For 13 crystals that contain titanium, densities of states near the Fermi level were calculated with PBE in SIESTA 5.4.2, and the table gives the results. The structures used here had been relaxed with PBEsol. Mean atomic mass needs no calculation and is derived from the formula.

| crystal | structure | DOS within 0.2 eV of the Fermi level (states/eV per atom) | mean atomic mass (u) |
|---|---|---|---|
| Ti3Al2Co2 | C2/m | 0.87 | 45 |
| Ti3AlO6 | R3 | 0.59 | 27 |
| HfTi | Cm | 1.00 | 113 |
| ZrTiCo4Si4 | C2/m | 0.54 | 49 |
| TiB | Pnma | 0.49 | 29 |
| TiWSi4 | F222 | 0.33 | 57 |
| LiTiAg2 | Heusler | 1.00 | 68 |
| TiMnB | Fmmm | 0.75 | 38 |
| TiMo2 | P2_1/m | 0.88 | 80 |
| TiW | Cmmm | 1.35 | 116 |
| Ti2W3 | C2/m | 1.09 | 129 |
| TiO | C2/m | 0.39 | 32 |
| TiAl2Ni3 | P-3m1 | 0.38 | 46 |

At the ends of the density of states near the Fermi level range stand TiWSi4, with 0.33 states/eV per atom, and TiW, with 1.35 states/eV per atom. As a rule, though not in every case, the crystals with a higher density of states near the Fermi level also have a higher mean atomic mass. Ti3AlO6 and TiWSi4 go against this tendency. The density of states near the Fermi level of Ti3AlO6 is 0.59 states/eV per atom and that of TiWSi4 is 0.33 states/eV per atom, but the mean atomic mass of Ti3AlO6, 27 u, is lower than that of TiWSi4, 57 u.